# Crystals that contain aluminium: density, bulk modulus and elastic constant C44

This table holds density, bulk modulus and elastic constant C44 for 9 crystals that contain aluminium. The calculations used SevenNet-l3i5 as implemented in SevenNet.

| crystal | structure | density (g/cm³) | bulk modulus (GPa) | C44 (GPa) |
|---|---|---|---|---|
| Ti3Cr3Al2C4 | P-3m1 | 4.8 | 185.2 | 70.91 |
| Al3InO6 | R-3 | 4.7 | 170.1 | 68.79 |
| NbAlPb2O6 | Fm-3m | 8.4 | 169.1 | 90.38 |
| AlGaAu2O4 | P-3m1 | 9.6 | 168.1 | 35.46 |
| Y3AlN4 | Pm-3m | 5.3 | 158.9 | 108.00 |
| YAlIn2O6 | R3 | 6.0 | 148.8 | 65.57 |
| Zr10AlIn6Sn | P-31m | 7.2 | 96.4 | 16.57 |
| AlGaAu | half-Heusler | 8.5 | 83.6 | 10.28 |
| Al2BiP | R-3m | 5.7 | 66.8 | 24.07 |

The bulk modulus is highest for Ti3Cr3Al2C4, with 185.2 GPa, and lowest for Al2BiP, with 66.8 GPa. In most cases, the crystal with the higher bulk modulus also has the higher elastic constant C44.

Not all crystals follow this. Al3InO6 has a higher bulk modulus than Y3AlN4, 170.1 GPa against 158.9 GPa. Its elastic constant C44, 68.79 GPa, is still lower than the 108.00 GPa of Y3AlN4. NbAlPb2O6 and AlGaAu2O4 match closely in bulk modulus, at 169.1 GPa and 168.1 GPa. In elastic constant C44 they differ clearly, at 90.38 GPa and 35.46 GPa. For the 4 crystals that contain oxygen, the bulk modulus averages 164.0 GPa. The remaining crystals average 118.2 GPa.